# Calculated effective electron mass and band gap of crystals that contain phosphorus

The following table gives 9 crystals that contain phosphorus together with their effective electron mass and band gap, as obtained from PBEsol calculations run in VASP 6.6.1. Before these calculations, the structures had been relaxed with another method, PBE. Do not mistake the mean atomic mass for a computed property, because it comes straight from the formula of each crystal.

```
crystal             electron mass (mₑ)  band gap (eV)  mean atomic mass (u)
Sc2P3H3O9 (P6_3/m)                 1.9            4.6                    19
Ga2P3H3O9 (P6_3/m)                 0.8            5.1                    22
Al2AsPO8 (I-4)                     0.8            4.4                    24
Al4As3PO16 (I-4)                   0.7            4.2                    26
Al3GaP4 (P-43m)                    0.6            1.5                    34
InB2P3 (R3)                        0.4            0.4                    38
Al4AsP3 (Amm2)                     0.3            1.2                    34
ZnCdP4 (F222)                      0.3            0.7                    50
AlGa4In3P8 (Pm)                    0.1            0.9                    56
```

Sc2P3H3O9 stands out with the largest effective electron mass in the table (1.9 mₑ), while the smallest effective electron mass belongs to AlGa4In3P8 (0.1 mₑ). The effective electron mass runs against the mean atomic mass here. In most pairs of crystals, the one with the higher mean atomic mass has the smaller effective electron mass. Not every pair follows this pattern. Compare InB2P3 and Al4AsP3: InB2P3 has the higher mean atomic mass, 38 u to 34 u, and still its effective electron mass, 0.4 mₑ, is larger than the 0.3 mₑ of Al4AsP3. The mean effective electron mass is 1.1 mₑ for the 4 crystals that contain oxygen and 0.3 mₑ for all other crystals in the table. As a rule, band gaps from PBEsol are smaller than measured band gaps. Whether all of these crystals can be made is not something these calculations can answer. Some of them exist only on paper.